**Ionisation energy and electron affinity of sheets that contain sulfur**

VASP 6.6.1 was used with r2SCAN+D4 to calculate ionisation energy and electron affinity. The calculations cover 8 sheets that contain sulfur. The table below gives the results. The structures used here come from a prior relaxation with PBE+D3(BJ).

| crystal | form | ionisation energy (eV) | electron affinity (eV) |
|---|---|---|---|
| Sb2S3 | single layer | 6.0 | 4.99 |
| InS | 4 layers | 6.2 | 4.66 |
| In2SeS | 2 layers | 6.2 | 4.65 |
| In3TeSeS | 2 layers | 5.7 | 4.32 |
| GaInS2 | 2 layers | 6.1 | 4.14 |
| Al2SeS | 3 layers | 5.9 | 4.07 |
| GaS | 4 layers | 5.9 | 3.90 |
| Ga2SeS | 4 layers | 5.6 | 3.77 |

The electron affinity and the ionisation energy mostly rise together. Where the electron affinity is larger, the ionisation energy is usually higher too. The tendency does not hold for every pair. For Sb2S3, the electron affinity is larger than for In2SeS (4.99 eV and 4.65 eV), but the ionisation energy is lower (6.0 eV and 6.2 eV). The mean ionisation energy is 6.0 eV for the 4 crystals that contain indium and 5.8 eV for all others.